Table of Young's modulus, elastic constant C11, elastic constant C13 and mean nearest-neighbour distance for crystals of space group P-3m1

Below are 8 crystals of space group P-3m1. For each, the Young's modulus, elastic constant C11, elastic constant C13 and mean nearest-neighbour distance are given. The values come from r2SCAN calculations in VASP 6.6.1.

| crystal | Young's modulus (GPa) | C11 (GPa) | C13 (GPa) | mean nearest-neighbour distance (Å) |
|---|---|---|---|---|
| KTlI2 | 15.35 | 18 | 11.26 | 3.544 |
| BaMg2Bi2 | 59.59 | 69 | 19.61 | 3.078 |
| Mg3Bi2 | 44.95 | 71 | 19.98 | 2.952 |
| CaCd2Sb2 | 56.62 | 86 | 23.87 | 2.961 |
| CaMg2N2 | 200.98 | 232 | 56.59 | 2.212 |
| AlGa2N3 | 435.32 | 549 | 81.03 | 2.071 |
| Hf2TeN2 | 201.45 | 265 | 85.13 | 2.332 |
| Ta2NbP3 | 235.82 | 305 | 142.09 | 2.517 |

The elastic constant C11 and the mean nearest-neighbour distance tend to move in opposite directions. A higher elastic constant C11 usually comes with a smaller mean nearest-neighbour distance. Not every pair fits. For Ta2NbP3 the elastic constant C11 is 305 GPa and the mean nearest-neighbour distance is 2.517 Å. For CaMg2N2 they are 232 GPa and 2.212 Å. The mean nearest-neighbour distance of Ta2NbP3 is larger, although its elastic constant C11 is higher. Of all entries, KTlI2 has the largest mean nearest-neighbour distance: 3.544 Å. At the other end is AlGa2N3, with 2.071 Å.